Tabulated volume per atom and density for crystals that contain oxygen

Here we turn to 8 crystals that contain oxygen. Their volume per atom and density, as listed in the table, come from calculations with PET-OMat-S performed in UPET. Only the mean atomic mass is independent of the calculations. It is obtained from the formula of each crystal.

```
crystal        structure  volume per atom (Å³)  mean atomic mass (u)  density (g/cm³)
HfPbO3              P4mm                  14.5                 86.74              9.9
CoRh2O4           spinel                  11.3                 46.96              6.9
MnCoO2              R-3m                  10.7                 36.47              5.7
Ni2PbAs2H2O10       C2/m                  11.5                 37.44              5.4
MgZn3O4               Pc                  12.4                 35.56              4.8
Ta2NbVO10           Amm2                  17.0                 47.55              4.7
LiVNiO4             Cmcm                  10.9                 25.80              3.9
Mg2CrMoO8           Amm2                  13.2                 27.05              3.4
```

At the upper end of the density values stands HfPbO3 with 9.9 g/cm³. The lower end is held by Mg2CrMoO8, with 3.4 g/cm³. Broadly speaking, mean atomic mass and density move together: the crystals whose mean atomic mass is higher mostly show a higher density. A comparison of Ta2NbVO10 with MnCoO2 runs the other way. With 47.55 u against 36.47 u, the mean atomic mass of Ta2NbVO10 is higher, while its density, 4.7 g/cm³ against 5.7 g/cm³, is lower. Ta2NbVO10 is the less dense of the two, even though its atoms are heavier than those of MnCoO2. The cause lies in the space they occupy: the volume per atom is 17.0 Å³ for Ta2NbVO10, against 10.7 Å³ for MnCoO2. Since density is mean atomic mass over volume per atom, the extra room more than offsets the extra mass.